Net spin moment per atom and longitudinal speed of sound across crystals with the cubic perovskite structure

Calculated net spin moment per atom and longitudinal speed of sound for 9 crystals with the cubic perovskite structure. Method: PBE. Code: VASP.

```
crystal  net moment per atom (μB)  longitudinal speed of sound (km/s)
MnTlF3                      1.000                                 3.8
CsMnF3                      1.000                                 4.5
RuPbO3                      0.370                                 5.1
RbNiF3                      0.000                                 5.2
RbVF3                       0.000                                 5.2
TiBiO3                      0.026                                 5.4
NaMnF3                      1.000                                 5.6
InFeO3                      0.582                                 6.2
YFeO3                       0.527                                 6.5
```

Sorting by longitudinal speed of sound says little about net spin moment per atom here. Average net spin moment per atom: 1.000 μB over the 3 crystals that contain manganese, 0.251 μB over all others.